## The mean nearest-neighbour distance, formation energy and density of selected crystals that contain silicon, as calculated

For 9 crystals that contain silicon, we report the mean nearest-neighbour distance, formation energy and density as obtained from calculations with PBEsol, run in VASP. The mean atomic mass is included for reference and comes from the formula, not from the calculations.

\begin{tabular}{lrrrrr}
\hline
crystal & structure & mean nearest-neighbour distance (Å) & formation energy (eV/atom) & mean atomic mass (u) & density (g/cm³) \\
\hline
SnSiO4 & Fmmm & 1.712 & -2.021 & 35 & 2.543 \\
Si22GeSn & P1 & 2.357 & 0.026 & 34 & 2.711 \\
HfSi3O8 & R3m & 1.639 & -2.944 & 33 & 2.731 \\
TiCo2RuSi8 & Pmmm & 2.349 & -0.464 & 41 & 4.984 \\
CoNiRu2Si8 & R3m & 2.345 & -0.440 & 45 & 5.491 \\
Ti2Nb2PdSi3 & Pmmm & 2.608 & -0.550 & 59 & 6.627 \\
CuSiSb2 & P4/mmm & 2.917 & 0.378 & 84 & 7.145 \\
HgSiN2 & R3m & 1.852 & 0.102 & 64 & 8.609 \\
Co2Pd2SiGe & P3m1 & 2.383 & -0.339 & 72 & 9.397 \\
\hline
\end{tabular}

The mean nearest-neighbour distance ranges from 1.639 Å for HfSi3O8 up to 2.917 Å for CuSiSb2. The mean nearest-neighbour distances and mean atomic masses in the table broadly rise together, so that a crystal with a larger mean nearest-neighbour distance usually also has a higher mean atomic mass. An example that runs the other way is Si22GeSn, whose mean nearest-neighbour distance of 2.357 Å is larger than the 1.852 Å of HgSiN2, while its mean atomic mass, 34 u, is lower than the 64 u found for HgSiN2. A close match in mean nearest-neighbour distance does not imply a close match in mean atomic mass, as the comparison of TiCo2RuSi8 and Co2Pd2SiGe shows: their mean nearest-neighbour distances are 2.349 Å and 2.383 Å, their mean atomic masses 41 u and 72 u.